# Summary of volume per atom and net spin moment per atom outside the frozen 4f shells in crystals that contain dysprosium

Using VASP 6.6.1 with PBE, we computed the volume per atom and net spin moment per atom outside the frozen 4f shells of 8 crystals that contain dysprosium. The table summarizes the results. The mean atomic mass is not a calculated result but follows from the formula.

| crystal | structure | volume per atom (Å³) | mean atomic mass (u) | net moment per atom, without frozen 4f (μB) |
|---|---|---|---|---|
| Dy4MgMn | F-43m | 26.89 | 122 | 0.256 |
| Dy2Ga2Fe | C2/m | 20.89 | 104 | 0.000 |
| DyCo3As2 | C2/m | 14.54 | 82 | 0.012 |
| Dy3Ni3P4 | I-43d | 17.01 | 79 | 0.000 |
| Dy2MnNi2Si5 | Ibam | 15.08 | 64 | 0.121 |
| Dy2Mn4Ni13Si9 | Fmmm | 12.59 | 56 | 0.348 |
| DyCo4B4 | P4_2/nmc | 9.69 | 49 | 0.000 |
| DyAl8Co4 | I4/mmm | 14.28 | 47 | 0.000 |

Taken as a group, the 3 crystals that contain manganese have a mean net spin moment per atom outside the frozen 4f shells of 0.242 μB, while the others have one of 0.002 μB. Comparing net spin moment per atom outside the frozen 4f shells with mean atomic mass across the table reveals no clear pattern.